### Table of calculated mean nearest-neighbour distance, band gap, surface energy and electron affinity: films that contain gallium

The values in this table come from r2SCAN calculations in VASP 6.6.1 and cover the mean nearest-neighbour distance, band gap, surface energy and electron affinity of 18 films that contain gallium.

```
crystal,crystal structure,film,mean nearest-neighbour distance (Å),band gap (eV),surface energy (J/m²),electron affinity (eV)
GaCuS2(110),I-42d,7.5 Å,2.231,1.8,0.550,3.7
AlGa2As3(11-20),P3m1,8.0 Å,2.433,1.4,0.758,4.0
Al2GaSb2As(010),Imm2,19.1 Å,2.532,0.8,0.675,4.2
AlGaInAs3(11-20),P3m1,8.3 Å,2.466,1.5,0.647,3.9
Ga2Te5(100),I4/m,11.8 Å,2.668,1.2,0.202,4.5
LiGaO2(100),Pna2_1,8.1 Å,1.807,2.4,1.500,3.5
GaHgSbTe(11-20),R3m,11.1 Å,2.668,0.9,0.301,4.1
Al3Ga2Sb4P(11-20),R3m,6.4 Å,2.561,0.4,0.635,4.8
Al4GaAs5(010),Cm,6.0 Å,2.436,0.6,0.885,4.9
GaIn2Sb3(010),Imm2,20.3 Å,2.727,0.5,0.477,4.2
GaAlN2(11-20),P3m1,4.7 Å,1.842,2.0,2.318,3.6
GaTlSe2(100),I4/mcm,11.9 Å,2.633,1.0,0.205,5.0
Ga2BAs3(11-20),P3m1,3.9 Å,2.188,1.9,0.440,3.7
AlGaInP3(010),Cm,7.9 Å,2.367,1.7,0.856,4.0
ScGaN2(10-10),R-3m,4.5 Å,1.933,0.2,2.393,2.8
Ga2AsN(100),Pmn2_1,7.1 Å,2.037,1.6,0.647,3.9
AlGa2As2P(010),Imm2,17.8 Å,2.389,1.2,0.706,4.2
Al2GaBi3(010),Imm2,20.2 Å,2.748,0.2,0.500,4.1
```

Of all entries, Al2GaBi3(010) reaches the largest mean nearest-neighbour distance (2.748 Å), while LiGaO2(100) shows the smallest (1.807 Å). The table shows a tendency for the electron affinity to increase along with the mean nearest-neighbour distance.

The tendency does not hold between Al2GaBi3(010) and Al4GaAs5(010): the mean nearest-neighbour distance is 2.748 Å for Al2GaBi3(010) and 2.436 Å for Al4GaAs5(010), but the electron affinity is 4.1 eV for Al2GaBi3(010) and 4.9 eV for Al4GaAs5(010), so Al2GaBi3(010) has the smaller electron affinity. GaHgSbTe(11-20) and GaTlSe2(100) have nearly the same mean nearest-neighbour distance (2.668 Å and 2.633 Å) but clearly different values of the electron affinity (4.1 eV and 5.0 eV).